In the table I have put together the mean nearest-neighbour distance and surface energy of 10 films that contain titanium. I calculated every value myself in UPET 0.3.1 at the PET-OMat-S level.

<table>
<tr><th>crystal</th><th>crystal structure</th><th>film</th><th>mean nearest-neighbour distance (Å)</th><th>surface energy (J/m²)</th></tr>
<tr><td>TiRuO4(100)</td><td>Cmmm</td><td>6.5 Å</td><td>1.8928</td><td>0.782</td></tr>
<tr><td>TiVO4(010)</td><td>Cmmm</td><td>9.8 Å</td><td>1.8962</td><td>0.582</td></tr>
<tr><td>TiTaO4(110)</td><td>I4_1md</td><td>9.5 Å</td><td>1.9328</td><td>0.875</td></tr>
<tr><td>HfTi2CN2(110)</td><td>I4/mmm</td><td>8.8 Å</td><td>2.0998</td><td>1.073</td></tr>
<tr><td>Ti2NbN3(001)</td><td>Immm</td><td>4.5 Å</td><td>2.1077</td><td>2.463</td></tr>
<tr><td>TiMoSi2(010)</td><td>P2_1/m</td><td>5.9 Å</td><td>2.4593</td><td>1.864</td></tr>
<tr><td>ZrTiPt2Si2(100)</td><td>Pmn2_1</td><td>7.7 Å</td><td>2.4997</td><td>2.096</td></tr>
<tr><td>LaTiSi2(110)</td><td>Pmn2_1</td><td>10.1 Å</td><td>2.5934</td><td>0.917</td></tr>
<tr><td>TiGe2(001)</td><td>Fddd</td><td>4.4 Å</td><td>2.5964</td><td>1.204</td></tr>
<tr><td>TiTaRu2(110)</td><td>Heusler</td><td>8.8 Å</td><td>2.6242</td><td>2.143</td></tr>
</table>

I found the highest surface energy for Ti2NbN3(001), at 2.463 J/m², while the lowest belongs to TiVO4(010), at 0.582 J/m². There is a rough trend in the table. The crystals with a larger mean nearest-neighbour distance usually also have a higher surface energy. For TiGe2(001) and Ti2NbN3(001), the relation is reversed. The mean nearest-neighbour distance of TiGe2(001) is larger (2.5964 Å against 2.1077 Å), but its surface energy is lower (1.204 J/m² against 2.463 J/m²). A similar mean nearest-neighbour distance does not mean a similar surface energy here. HfTi2CN2(110) and Ti2NbN3(001) have mean nearest-neighbour distances of 2.0998 Å and 2.1077 Å, but surface energies of 1.073 J/m² and 2.463 J/m². The 3 crystals that contain oxygen have a mean surface energy of 0.746 J/m², while the others have a mean of 1.680 J/m².